Calculations with SCAN in VASP gave the Fermi velocity and density shown here. The set covers 9 crystals that contain gold. The mean atomic mass is not a calculated result. It follows from the formula.

```
crystal                mean atomic mass (u)  mean Fermi velocity (×10⁵ m/s)  density (g/cm³)
Li3Au (Fm-3m)                            54                           7.817            6.098
InAuP2 (P-4m2)                           93                           6.689            7.026
Li2TlAu (F-43m)                         104                          10.866           10.043
AlAu (Fd-3m)                            112                           7.847           11.371
MgAuSn (half-Heusler)                   113                          10.500            8.727
AuS (wurtzite)                          115                           5.050            8.966
InNiAuSn (P3m1)                         122                           8.452           10.638
TiAu (P4/nmm)                           122                           4.155           12.319
Ag2AuSn (Heusler)                       133                          11.935           11.743
```

- Of all entries, TiAu shows the highest density, 12.319 g/cm³. At the other end is Li3Au, with 6.098 g/cm³.
- A higher mean atomic mass usually goes with a higher density in this table.
- Not all pairs follow the trend. MgAuSn has a higher mean atomic mass than Li2TlAu (113 u vs. 104 u). Its density is lower, though: 8.727 g/cm³ vs. 10.043 g/cm³.
- Why MgAuSn is less dense than Li2TlAu: its atoms take up more room. The volumes per atom are 21.562 Å³ and 17.164 Å³. This is enough to offset the heavier atoms of MgAuSn.
- AlAu and MgAuSn have nearly the same mean atomic mass, 112 u and 113 u. Their density differs clearly: 11.371 g/cm³ against 8.727 g/cm³.